### Computed Fermi velocity, volume per atom and formation energy for a set of crystals of space group P-6m2 that contain carbon

We begin with a table of 11 crystals of space group P-6m2 that contain carbon and their Fermi velocity, volume per atom and formation energy. The values come from calculations with PBEsol, carried out in Quantum ESPRESSO.

| crystal | mean Fermi velocity (×10⁵ m/s) | volume per atom (Å³) | formation energy (eV/atom) |
|---|---|---|---|
| AlBC | 10.1 | 9.39 | 0.1818 |
| InBC | 7.6 | 11.93 | 0.4242 |
| HfTaC2 | 6.2 | 13.58 | -0.5875 |
| HfNbCN | 6.1 | 13.23 | -0.9887 |
| TiTaC2 | 6.0 | 12.35 | -0.5997 |
| TiNbC2 | 5.9 | 12.36 | -0.5640 |
| NbWCN | 5.1 | 12.08 | -0.4298 |
| NbVCN | 4.6 | 11.38 | -0.7641 |
| HfNbC2 | 4.6 | 11.56 | -0.6963 |
| Ti2CN | 4.5 | 11.31 | -1.2756 |
| V2CN | 4.2 | 10.02 | -0.8317 |

Crystals with a higher Fermi velocity tend to have a higher formation energy as well. HfNbCN and NbWCN are one example that goes against this tendency. HfNbCN has the higher Fermi velocity (6.1 ×10⁵ m/s against 5.1 ×10⁵ m/s), but its formation energy is lower: -0.9887 eV/atom against -0.4298 eV/atom. Of all the crystals listed, InBC has the highest formation energy, at 0.4242 eV/atom. The lowest formation energy belongs to Ti2CN, at -1.2756 eV/atom. On average, the formation energy is -0.8580 eV/atom for the 5 crystals that contain nitrogen and -0.3069 eV/atom for the rest.